## Results for crystals that contain lanthanum: mean nearest-neighbour distance and density

We calculate mean nearest-neighbour distance and density for 9 crystals that contain lanthanum with PET-OMat-S, running UPET, and list the results below. The column of mean atomic mass comes from the chemical formula alone.

<table>
<tr><th>crystal</th><th>structure</th><th>mean nearest-neighbour distance (Å)</th><th>mean atomic mass (u)</th><th>density (g/cm³)</th></tr>
<tr><td>LaGdH6</td><td>R-3m</td><td>2.2951</td><td>37.8</td><td>6.300</td></tr>
<tr><td>KLaZrTiO6</td><td>P2/m</td><td>2.1345</td><td>41.3</td><td>5.166</td></tr>
<tr><td>La2ScFeO6</td><td>P4/mmm</td><td>2.1453</td><td>47.5</td><td>6.109</td></tr>
<tr><td>KLaSiS4</td><td>P2_1/m</td><td>2.4103</td><td>47.8</td><td>2.959</td></tr>
<tr><td>LaAl3Ni</td><td>I4mm</td><td>2.5613</td><td>55.7</td><td>4.786</td></tr>
<tr><td>LaCuO2</td><td>R-3m</td><td>1.9745</td><td>58.6</td><td>5.325</td></tr>
<tr><td>La4Mn3FeSi4</td><td>Pmm2</td><td>2.6128</td><td>74.1</td><td>5.910</td></tr>
<tr><td>La3InSi</td><td>Pm-3m</td><td>3.0898</td><td>111.9</td><td>5.000</td></tr>
<tr><td>La2CdCu</td><td>P4/mmm</td><td>3.2344</td><td>113.4</td><td>6.874</td></tr>
</table>

We see a general tendency for a higher mean atomic mass to go with a larger mean nearest-neighbour distance. Compare LaCuO2 with LaGdH6: the mean atomic mass of LaCuO2 is higher (58.6 u against 37.8 u), and still its mean nearest-neighbour distance is smaller, at 1.9745 Å against 2.2951 Å. For the mean nearest-neighbour distance, La2CdCu leads the table with 3.2344 Å, and LaCuO2 comes last with 1.9745 Å.